# Crystals with the cubic perovskite structure and their band gaps

We calculated band gaps for 16 crystals with the cubic perovskite structure with mBJ, using VASP 6.6.1, and put the results in the table below. The atomic positions and cells were relaxed with PBEsol first. Just to be clear, the mean atomic mass comes from the formula, not from the calculations.

| crystal | mean atomic mass (u) | band gap (eV) |
|---|---|---|
| TiSnO3 | 42.9 | 1.4 |
| KNbO3 | 36.0 | 2.4 |
| BaSnO3 | 60.8 | 2.6 |
| BaTiO3 | 46.6 | 2.7 |
| SrTiO3 | 36.7 | 2.9 |
| MgTiO3 | 24.0 | 3.0 |
| SnPbO3 | 74.8 | 3.2 |
| PbZrO3 | 69.3 | 3.5 |
| CsCdCl3 | 70.3 | 3.8 |
| LaAlO3 | 42.8 | 4.2 |
| KMgH3 | 13.3 | 4.9 |
| SrHfO3 | 62.8 | 5.3 |
| KCdF3 | 41.7 | 6.6 |
| KZnF3 | 32.3 | 6.8 |
| CsMgF3 | 42.8 | 9.9 |
| KMgF3 | 24.1 | 10.8 |

The range of band gap runs from 1.4 eV for TiSnO3 up to 10.8 eV for KMgF3. If you try to line up band gap against mean atomic mass here, no pattern really shows up. Averaged over the 4 crystals that contain fluorine, band gap comes to 8.5 eV. For all the others it's 3.3 eV.